This table gives the effective hole mass and band gap of 7 crystals of space group I-4m2 that contain phosphorus, as obtained from PBE calculations carried out in GPAW 26.7.0. We did not relax the structures again. They had already been relaxed with PBEsol. No calculation is needed for the mean atomic mass, which follows from the formula.

```
crystal,hole mass (mₑ),band gap (eV),mean atomic mass (u)
AlIn2AsP2,0.170,0.9,65.58
Al3AsP2,0.313,1.5,36.30
Y2AsPO8,3.518,4.4,34.31
AlGa2As2P,0.181,1.4,57.87
BaLiGaP2,0.272,0.4,55.19
In3AsP2,0.067,0.3,80.22
Ga3AsP2,0.177,1.4,57.67
```

In most cases, a higher mean atomic mass goes together with a smaller band gap. A comparison of AlGa2As2P with BaLiGaP2 runs against this tendency: AlGa2As2P has a higher mean atomic mass (57.87 u against 55.19 u), and yet its band gap, 1.4 eV, is larger than the 0.4 eV of BaLiGaP2.